# Computed effective electron mass and band gap of crystals that contain tin

I calculated the effective electron mass and band gap of 7 crystals that contain tin with PBE+D3 in CP2K 2026.2. The results are in the table. Structure relaxation was done earlier, with PBEsol. The mean atomic mass is not an output of the calculations but is fixed by the formula.

| crystal | structure | mean atomic mass (u) | electron mass (mₑ) | band gap (eV) |
|---|---|---|---|---|
| Cd4Si2GeSnN8 | P1 | 50.58 | 0.19 | 1.133 |
| SiSn3O8 | P2 | 42.68 | 0.20 | 1.518 |
| SiGe2SnO8 | Pm | 35.00 | 0.24 | 1.611 |
| SnSiO4 | Pnc2 | 35.13 | 0.26 | 2.294 |
| Si3SnO8 | R3m | 27.58 | 0.70 | 3.177 |
| Si3SnO8 | Immm | 27.58 | 0.34 | 3.436 |
| Si3SnO8 | P2 | 27.58 | 0.35 | 3.591 |

Si3SnO8 (R3m) has the largest effective electron mass in the table (0.70 mₑ). The smallest effective electron mass belongs to Cd4Si2GeSnN8 (0.19 mₑ). The mean atomic mass and the effective electron mass mostly run opposite: where the mean atomic mass is higher, the effective electron mass tends to be smaller. An exception is SnSiO4: its mean atomic mass is higher than that of SiGe2SnO8 (35.13 u against 35.00 u), yet its effective electron mass is larger (0.26 mₑ against 0.24 mₑ).

PBE+D3 usually gives band gaps smaller than the measured values.